# Films that contain silicon: mean nearest-neighbour distance and work function

Here are 14 films that contain silicon. For each I give the mean nearest-neighbour distance and work function as I calculated them at the r2SCAN level with GPAW.

```json
[
  {"crystal": "NbSi2(0001)", "crystal structure": "P6_222", "film": "13.1 Å", "mean nearest-neighbour distance (Å)": 2.57, "work function (eV)": 4.044},
  {"crystal": "Pt2SiGe(100)", "crystal structure": "Pmn2_1", "film": "3.6 Å", "mean nearest-neighbour distance (Å)": 2.44, "work function (eV)": 4.997},
  {"crystal": "CoSi2(111)", "crystal structure": "fluorite", "film": "9.2 Å", "mean nearest-neighbour distance (Å)": 2.29, "work function (eV)": 5.317},
  {"crystal": "Ti2SiGe(100)", "crystal structure": "Pmn2_1", "film": "5.5 Å", "mean nearest-neighbour distance (Å)": 2.49, "work function (eV)": 4.106},
  {"crystal": "W2MoSi6(001)", "crystal structure": "C222", "film": "19.8 Å", "mean nearest-neighbour distance (Å)": 2.52, "work function (eV)": 4.158},
  {"crystal": "HfSiSe(100)", "crystal structure": "P4/nmm", "film": "9.0 Å", "mean nearest-neighbour distance (Å)": 2.65, "work function (eV)": 4.683},
  {"crystal": "Hf3Si2(100)", "crystal structure": "P4/mbm", "film": "3.5 Å", "mean nearest-neighbour distance (Å)": 2.63, "work function (eV)": 3.835},
  {"crystal": "W2Si3Ge(010)", "crystal structure": "Amm2", "film": "4.6 Å", "mean nearest-neighbour distance (Å)": 2.54, "work function (eV)": 4.540},
  {"crystal": "ZrTiSi2Ge2(100)", "crystal structure": "C2", "film": "6.6 Å", "mean nearest-neighbour distance (Å)": 2.60, "work function (eV)": 4.145},
  {"crystal": "BaSi2(10-11)", "crystal structure": "CdI2 type", "film": "11.6 Å", "mean nearest-neighbour distance (Å)": 2.71, "work function (eV)": 2.974},
  {"crystal": "CrSi2(0001)", "crystal structure": "P6_422", "film": "10.5 Å", "mean nearest-neighbour distance (Å)": 2.40, "work function (eV)": 4.191},
  {"crystal": "BaAlSi(11-20)", "crystal structure": "P-6m2", "film": "8.6 Å", "mean nearest-neighbour distance (Å)": 2.80, "work function (eV)": 3.239},
  {"crystal": "HfTa2Si6(001)", "crystal structure": "C222", "film": "19.9 Å", "mean nearest-neighbour distance (Å)": 2.59, "work function (eV)": 4.135},
  {"crystal": "HfVSi(100)", "crystal structure": "P4/nmm", "film": "5.4 Å", "mean nearest-neighbour distance (Å)": 2.57, "work function (eV)": 4.185}
]
```

Where the mean nearest-neighbour distance is larger, the work function is mostly smaller. An exception I noticed is HfSiSe(100): its mean nearest-neighbour distance of 2.65 Å is above the 2.49 Å of Ti2SiGe(100), but its work function, 4.683 eV, is larger than the 4.106 eV I get for Ti2SiGe(100). Of all the crystals here, CoSi2(111) has the largest work function, 5.317 eV, and BaSi2(10-11) the smallest work function, 2.974 eV.